### Crystals that contain lanthanum and their calculated maximum zone-centre phonon frequency without LO shift, formation energy and volume per atom

We take 9 crystals that contain lanthanum and compare their maximum zone-centre phonon frequency without LO shift, formation energy and volume per atom, calculated with MACE-MPA-0 using MACE. Mean atomic mass is read off the composition, so it is not a result of the runs.

| crystal | max. phonon at Γ, no LO shift (cm⁻¹) | formation energy (eV/atom) | mean atomic mass (u) | volume per atom (Å³) |
|---|---|---|---|---|
| LaTiAl2O6 (I-42m) | 765.80 | -3.09 | 33.7 | 10.26 |
| La2ScAl3O9 (Cmmm) | 774.68 | -3.30 | 36.5 | 10.61 |
| LaLuAl2O6 (R32) | 739.24 | -3.44 | 46.4 | 10.64 |
| La2MgGeO6 (P4/mmm) | 705.32 | -2.89 | 47.1 | 11.93 |
| La2YSc3O9 (P3m1) | 607.19 | -3.49 | 43.0 | 13.39 |
| NaLaHf2O6 (Amm2) | 785.80 | -3.42 | 61.5 | 13.95 |
| LaGa2Pd (Cmmm) | 195.13 | -0.77 | 96.2 | 21.70 |
| LaCoSb3 (C2/m) | 223.95 | -0.40 | 112.6 | 25.09 |
| LaCd2Ge2 (P-3m1) | 134.23 | -0.40 | 101.8 | 25.62 |

Looking at volume per atom, the range runs from 10.26 Å³ for LaTiAl2O6 up to 25.62 Å³ for LaCd2Ge2. As the mean atomic mass goes up, the volume per atom mostly goes up with it. Compare LaLuAl2O6 and La2YSc3O9. The mean atomic mass of LaLuAl2O6 is higher (46.4 u against 43.0 u), but its volume per atom is smaller (10.64 Å³ against 13.39 Å³). The mean volume per atom is 11.80 Å³ for the 6 crystals that contain oxygen and 24.14 Å³ for all the others.